Crystals that contain oxygen: band gaps

For 17 crystals that contain oxygen, the band gaps were calculated with LDA using CP2K 2026.2. The results are collected in the following table. The structures used here are those obtained from a relaxation with rVV10. The mean atomic mass is derived from the formula alone and does not come from the calculations.

```json
[
  {"crystal": "CuGeO2", "structure": "P4/nmm", "mean atomic mass (u)": 42.0, "band gap (eV)": 0.00},
  {"crystal": "MgCd3Cu2O6", "structure": "P4mm", "mean atomic mass (u)": 48.7, "band gap (eV)": 0.00},
  {"crystal": "ZnCd3O4", "structure": "I4mm", "mean atomic mass (u)": 58.3, "band gap (eV)": 0.00},
  {"crystal": "MgCd3Ge2O6", "structure": "P4mm", "mean atomic mass (u)": 50.2, "band gap (eV)": 0.00},
  {"crystal": "NiCuH4O4", "structure": "P-1", "mean atomic mass (u)": 19.0, "band gap (eV)": 0.00},
  {"crystal": "ZnCuO2", "structure": "Pmma", "mean atomic mass (u)": 40.2, "band gap (eV)": 0.00},
  {"crystal": "In2Ge2O5", "structure": "P-3m1", "mean atomic mass (u)": 50.5, "band gap (eV)": 0.23},
  {"crystal": "GeSn3O4", "structure": "P4mm", "mean atomic mass (u)": 61.6, "band gap (eV)": 0.67},
  {"crystal": "GeSnO2", "structure": "P4/nmm", "mean atomic mass (u)": 55.8, "band gap (eV)": 0.68},
  {"crystal": "ZnPbO2", "structure": "Pmma", "mean atomic mass (u)": 76.1, "band gap (eV)": 0.71},
  {"crystal": "CrAlCl2O2", "structure": "Pmm2", "mean atomic mass (u)": 30.3, "band gap (eV)": 0.79},
  {"crystal": "SnO", "structure": "Cmc2_1", "mean atomic mass (u)": 67.4, "band gap (eV)": 1.26},
  {"crystal": "SnO", "structure": "Cmce", "mean atomic mass (u)": 67.4, "band gap (eV)": 1.26},
  {"crystal": "GeSn3O4", "structure": "Cm", "mean atomic mass (u)": 61.6, "band gap (eV)": 1.30},
  {"crystal": "GeO", "structure": "Cmc2_1", "mean atomic mass (u)": 44.3, "band gap (eV)": 1.72},
  {"crystal": "GeO", "structure": "Cmce", "mean atomic mass (u)": 44.3, "band gap (eV)": 1.73},
  {"crystal": "H17C20N2ClO4", "structure": "P1", "mean atomic mass (u)": 8.7, "band gap (eV)": 3.11}
]
```

Taking the 4 crystals that contain copper as a group gives a mean band gap of 0.00 eV, compared with 1.04 eV for the rest of the table. For these crystals, knowing the mean atomic mass gives little indication of the band gap.

Whether each of these crystals can be made is not settled by such calculations, and several exist only on paper.